The density and lattice parameter a given here for 7 crystals of space group I-43m are calculated values, obtained with PBE in the unnamed code.

\begin{tabular}{lrr}
\hline
crystal & density (g/cm³) & a (Å) \\
\hline
Co & 8.8 & 8.63 \\
Cr & 7.3 & 8.83 \\
Na3TaSe4 & 4.4 & 7.53 \\
Na3SbSe4 & 3.9 & 7.57 \\
Na3NbSe4 & 3.7 & 7.51 \\
Na3PSe4 & 3.4 & 7.38 \\
Na3SbS4 & 2.8 & 7.25 \\
\hline
\end{tabular}

In most cases, the density is higher where the lattice parameter a is larger. One departure is seen for Cr, whose lattice parameter a of 8.83 Å is larger than the 8.63 Å of Co, while its density of 7.3 g/cm³ is lower than the 8.8 g/cm³ of Co. The lattice parameter a ranges from 7.25 Å for Na3SbS4 to 8.83 Å for Cr.